The table below lists the energy above the bulk and net spin moment per atom of 6 single layers, calculated with LDA in SIESTA.

```
crystal     energy above the bulk (J/m²)  net moment per atom (μB)
YMoSe3                               0.3                     0.201
MnBi2Te4                             0.3                     0.714
FeBi2Se4                             0.3                     0.571
Cr2SiGeTe6                           0.2                     0.600
CrSBr                                0.2                     1.000
FeI2                                 0.2                     1.328
```

There is a general tendency for the net spin moment per atom to be smaller in crystals with a higher energy above the bulk. One departure from the trend concerns MnBi2Te4 and Cr2SiGeTe6. With an energy above the bulk of 0.3 J/m², MnBi2Te4 lies above Cr2SiGeTe6 at 0.2 J/m², but its net spin moment per atom, 0.714 μB, is larger than that of Cr2SiGeTe6, 0.600 μB. Of the crystals in the table, FeI2 has the largest net spin moment per atom at 1.328 μB, and YMoSe3 the smallest at 0.201 μB.